Beryllium-doped crystals: calculated substitution energy, gap between filled and empty levels, change in volume per atom and distance to the site's neighbours

The table lists the substitution energy, gap between filled and empty levels, change in volume per atom and distance to the site's neighbours of 12 beryllium-doped crystals, calculated with r2SCAN in the unnamed code.

```
crystal    crystal structure                      defect  substitution energy (eV)  gap between filled and empty levels (eV)  change in volume (%)  mean distance to neighbours (Å)
BSb              zinc blende  Be-doped, cell of 32 atoms                    -0.191                                      0.00                  1.13                            2.340
ZnTe             zinc blende  Be-doped, cell of 32 atoms                     0.294                                      1.91                 -1.40                            2.488
SiC                   P6_3mc  Be-doped, cell of 48 atoms                     3.827                                      0.00                 -0.21                            1.916
Mg2CdSeS2             Cmc2_1  Be-doped, cell of 36 atoms                     1.345                                      2.91                 -2.34                            2.209
SiO2                  P3_221  Be-doped, cell of 27 atoms                     6.590                                      0.81                  2.44                            1.587
GaN                 wurtzite  Be-doped, cell of 36 atoms                     1.212                                      0.00                 -1.80                            1.820
SnS                     Pnma  Be-doped, cell of 32 atoms                    -0.513                                      1.23                 -0.44                            2.038
ZnS                   P6_3mc  Be-doped, cell of 32 atoms                    -0.251                                      2.88                 -1.76                            2.171
MgO2                    Pa-3  Be-doped, cell of 48 atoms                     1.687                                      4.66                 -2.12                            1.904
MgSiP2                 I-42d  Be-doped, cell of 40 atoms                     0.972                                      1.64                 -1.94                            2.288
MgGeP2                 I-42d  Be-doped, cell of 40 atoms                     0.846                                      1.71                 -2.10                            2.271
GeTe                     R3m  Be-doped, cell of 32 atoms                    -0.065                                      0.64                  0.32                            3.053
```

Crystals with a larger gap between filled and empty levels tend to have a smaller change in volume per atom. The tendency does not hold for Be-doped SiO2 and Be-doped SiC. Although Be-doped SiO2 has a larger gap between filled and empty levels, 0.81 eV against 0.00 eV, its change in volume per atom of 2.44 % is larger than the -0.21 % of Be-doped SiC. The tendency likewise fails for Be-doped SnS and Be-doped GaN. With 1.23 eV, Be-doped SnS exceeds Be-doped GaN (0.00 eV) in gap between filled and empty levels, yet the change in volume per atom of Be-doped SnS (-0.44 %) is larger than that of Be-doped GaN (-1.80 %). The 4 crystals that contain magnesium have a mean gap between filled and empty levels of 2.73 eV. The others have a mean gap between filled and empty levels of 0.93 eV.